We calculated the volume per atom, minimum optical phonon frequency, density and maximum zone-centre phonon frequency without LO shift of 7 crystals that contain nitrogen with PBE in Quantum ESPRESSO, and the table summarizes the results.

| crystal | structure | volume per atom (Å³) | min. optical phonon at Γ (cm⁻¹) | density (g/cm³) | max. phonon at Γ, no LO shift (cm⁻¹) |
|---|---|---|---|---|---|
| MgSiN2 | R-3m | 8.614 | 270.33 | 3.88 | 750.95 |
| ScAlN2 | P3m1 | 12.544 | 203.27 | 3.31 | 657.67 |
| Mg4HfN4 | P-43m | 13.308 | 192.58 | 4.60 | 655.09 |
| Al4N3F3 | C2 | 10.026 | 168.02 | 3.43 | 811.30 |
| Ga4PN3 | P-43m | 13.809 | 148.43 | 5.29 | 534.16 |
| TaN | NiAs type | 10.893 | 115.21 | 14.86 | 654.70 |
| GaInSbN | Pmm2 | 21.705 | 70.32 | 6.13 | 525.30 |

GaInSbN has the largest volume per atom in the table (21.705 Å³), and MgSiN2 the smallest (8.614 Å³). The maximum zone-centre phonon frequency without LO shift and the volume per atom tend to move in opposite directions here: a higher maximum zone-centre phonon frequency without LO shift usually comes with a smaller volume per atom. ScAlN2 and TaN go against this trend. ScAlN2 has the higher maximum zone-centre phonon frequency without LO shift of the two (657.67 cm⁻¹ against 654.70 cm⁻¹), yet its volume per atom (12.544 Å³) is larger than that of TaN (10.893 Å³).